# Mean nearest-neighbour distance, density and density of states near the Fermi level for a set of crystals of two elements

For this exercise we took 12 crystals of two elements and calculated their mean nearest-neighbour distance, density and density of states near the Fermi level with RPBE+D3, using GPAW 26.7.0. The results are in the table. The mean atomic mass in the table was not a result of the calculations. It followed directly from the chemical formula.

| crystal | structure | mean nearest-neighbour distance (Å) | density (g/cm³) | DOS within 0.2 eV of the Fermi level (states/eV per atom) | mean atomic mass (u) |
|---|---|---|---|---|---|
| In2Au | antifluorite | 2.88 | 9.59 | 0.36 | 142.20 |
| Ga2Au | antifluorite | 2.66 | 9.59 | 0.32 | 112.14 |
| Al2Au | antifluorite | 2.60 | 7.67 | 0.30 | 83.64 |
| GaSe | rock salt | 2.76 | 5.89 | 0.43 | 74.35 |
| GaP | rock salt | 2.58 | 4.87 | 0.55 | 50.35 |
| LaB6 | Pm-3m | 1.86 | 4.73 | 0.13 | 29.11 |
| InSe | zinc blende | 2.85 | 4.51 | 0.59 | 96.90 |
| GaSe | zinc blende | 2.67 | 4.21 | 0.72 | 74.35 |
| SiC | NiAs type | 2.04 | 3.93 | 0.11 | 20.05 |
| SiC | WC type | 2.09 | 3.66 | 0.28 | 20.05 |
| SiC | Cm | 1.75 | 3.14 | 0.17 | 20.05 |
| Be2Si | antifluorite | 2.27 | 2.12 | 0.14 | 15.37 |

The mean nearest-neighbour distance and the mean atomic mass tended to move together. Crystals whose mean nearest-neighbour distance was larger mostly had a mean atomic mass that was higher. The trend did not hold for every pair. Be2Si had the larger mean nearest-neighbour distance (2.27 Å against 1.86 Å), yet its mean atomic mass (15.37 u) was lower than that of LaB6 (29.11 u). A second case that broke the pattern involved GaSe (rock salt) and Ga2Au. For GaSe (rock salt) we obtained a mean nearest-neighbour distance of 2.76 Å and a mean atomic mass of 74.35 u, and for Ga2Au a mean nearest-neighbour distance of 2.66 Å and a mean atomic mass of 112.14 u. So GaSe (rock salt) had the larger mean nearest-neighbour distance, but its mean atomic mass was lower.